### Computed formation energy and volume per atom for a set of crystals of space group Pm

Listed below are 20 crystals of space group Pm with their formation energy and volume per atom. All values were computed with PBE using SIESTA 5.4.2.

```
crystal      formation energy (eV/atom)  volume per atom (Å³)
BiSbTe2Se                       −0.2424                32.868
In8Sb3As5                       −0.1806                32.428
BaSr2Ca3Hg4                     −0.5863                32.404
Zn3PbTeSe2S                     −0.4889                28.230
CdHg5S6                         −0.3133                27.244
AlGaSbAs                        −0.2777                27.091
Mg5Zn5Au2                       −0.0225                18.337
Ca4BrClF6                       −3.6345                18.108
Hf3MoSi4                        −0.6415                16.538
VPt7Si5Ge3                      −0.5078                15.899
NiPdPt4Ge3                      −0.3078                15.475
Nb2AlCoS2                       −0.6790                15.448
ZrHfV2Si4                       −0.6139                15.436
CoPt3Si2Ge2                     −0.4904                15.273
Zr4CoNi3Si4                     −0.9075                15.068
Co2Ag2Si3Ge                     −0.0546                14.864
TiCoNi2Ge4                      −0.1963                14.827
NiPtSi2                         −0.5593                13.925
Cu4AgPt                         −0.0249                13.549
CoNi4Pt3Si8                     −0.5481                13.445
```

BiSbTe2Se shows the largest volume per atom of the set, 32.868 Å³, and CoNi4Pt3Si8 the smallest, 13.445 Å³. No clear relation between formation energy and volume per atom is apparent in this table.